For 9 crystals that contain aluminium, the band gaps were calculated with PBEsol using FLEUR, and the results are collected in the table below. Prior to these calculations, the crystal structures were relaxed with PBE. The mean atomic mass requires no calculation. It is obtained from the formula of each crystal.

```json
[
  {"crystal": "Al5Co2Ir3", "structure": "C2/m", "band gap (eV)": 0.00, "mean atomic mass (u)": 82.94},
  {"crystal": "MnAl2Ag", "structure": "P4/mmm", "band gap (eV)": 0.00, "mean atomic mass (u)": 54.19},
  {"crystal": "NbAl3", "structure": "I4/mmm", "band gap (eV)": 0.00, "mean atomic mass (u)": 43.46},
  {"crystal": "AlGaInN3", "structure": "Pmm2", "band gap (eV)": 0.99, "mean atomic mass (u)": 42.26},
  {"crystal": "Al5As2P3", "structure": "I-4m2", "band gap (eV)": 1.34, "mean atomic mass (u)": 37.77},
  {"crystal": "Al3Ni", "structure": "R-3m", "band gap (eV)": 0.00, "mean atomic mass (u)": 34.91},
  {"crystal": "ScAlGaN3", "structure": "Imm2", "band gap (eV)": 1.59, "mean atomic mass (u)": 30.61},
  {"crystal": "ScAlN2", "structure": "P4/mmm", "band gap (eV)": 0.65, "mean atomic mass (u)": 24.99},
  {"crystal": "ScAlN2", "structure": "P3m1", "band gap (eV)": 3.07, "mean atomic mass (u)": 24.99}
]
```

The band gap and the mean atomic mass tend to move in opposite directions: crystals with a larger band gap mostly show a lower mean atomic mass. AlGaInN3 departs from this tendency: its band gap is larger than that of Al3Ni (0.99 eV against 0.00 eV), yet its mean atomic mass is higher (42.26 u against 34.91 u).

Another case of this kind concerns Al5As2P3 and ScAlN2 (P4/mmm). Of the two, Al5As2P3 has the larger band gap, 1.34 eV as opposed to 0.65 eV, whereas its mean atomic mass is higher: 37.77 u against 24.99 u for ScAlN2 (P4/mmm). Separating the 3 crystals that contain scandium from the remainder gives mean values of the band gap of 1.77 eV and 0.39 eV, respectively. With PBEsol, calculated band gaps tend to fall below the measured ones.